None of the values below were measured. The minimum direct gap, electron affinity and surface energy of these 11 films that contain sodium were calculated with PBEsol in VASP 6.6.1.

```
crystal          crystal structure    film  minimum direct gap (eV)  electron affinity (eV)  surface energy (J/m²)
Na2CdSnS4(001)               I-42m   6.6 Å                      0.7                   5.784                   0.67
NaSc2AgO4(010)                C2/m   6.4 Å                      2.8                   2.040                   1.20
Na2Zn2S3(010)               P2_1/c   3.5 Å                      2.6                   2.177                   0.38
NaSbTeSe(11-20)                R3m  10.6 Å                      0.8                   3.811                   0.44
NaAgBrCl(11-20)                R3m   6.1 Å                      2.5                   2.800                   0.25
NaLiAsPN4(100)                 I-4  12.4 Å                      1.2                   3.344                   1.76
NaBF4(100)                    Cmcm  10.2 Å                      7.9                   1.604                   0.10
Na2CdSnSe4(010)               C2/m   8.0 Å                      1.5                   3.915                   0.26
NaN3(100)                     C2/m  11.8 Å                      4.2                   1.439                   0.16
NaScZn4N4(100)                P2/m   5.8 Å                      0.8                   2.931                   0.77
NaClO3(001)                 P2_1/m   6.2 Å                      5.4                   1.379                   0.10
```

- Among the 3 crystals that contain nitrogen, the mean surface energy is 0.90 J/m². For all the others it is 0.42 J/m².
- Where the surface energy is higher, the minimum direct gap is mostly smaller.
- NaSc2AgO4(010) and NaSbTeSe(11-20) go against this tendency. NaSc2AgO4(010) has the higher surface energy (1.20 J/m² against 0.44 J/m²), yet its minimum direct gap is larger than that of NaSbTeSe(11-20): 2.8 eV compared with 0.8 eV.